Table lists 9 crystals that contain oxygen with minimum direct gap and effective electron mass, calculated with MS2 in GPAW 26.7.0. Structures relaxed beforehand with PBEsol. The mean atomic mass column comes from the formula, not from the calculations.

\begin{tabular}{lrrrr}
\hline
crystal & structure & minimum direct gap (eV) & electron mass (mₑ) & mean atomic mass (u) \\
\hline
SrSnO3 & R-3 & 3.58 & 0.360 & 50.9 \\
AlCoO3 & R-3 & 2.74 & 1.877 & 26.8 \\
In2PbO4 & Ama2 & 2.55 & 0.853 & 71.5 \\
CsRbO2 & Imm2 & 2.41 & 0.621 & 62.6 \\
KLaTi2O6 & Fm-3m & 2.20 & 0.580 & 37.0 \\
ZnTeO4 & F-43m & 2.15 & 0.284 & 42.8 \\
GaIn3O6 & R3 & 1.66 & 0.169 & 51.0 \\
ZnCdSn2O6 & R3 & 1.54 & 0.183 & 51.1 \\
CdSnO3 & R-3 & 1.44 & 0.177 & 55.8 \\
\hline
\end{tabular}

- Where the minimum direct gap is larger, the effective electron mass is mostly larger too.
- Counterexample: minimum direct gap of SrSnO3 is larger than that of In2PbO4 (3.58 eV, 2.55 eV), yet the effective electron mass of SrSnO3 is smaller (0.360 mₑ, 0.853 mₑ).
- Of all entries, AlCoO3 has the largest effective electron mass and GaIn3O6 the smallest (1.877 mₑ and 0.169 mₑ).
- Averaged over the 3 crystals that contain tin, the effective electron mass is 0.240 mₑ. Over the rest it is 0.731 mₑ.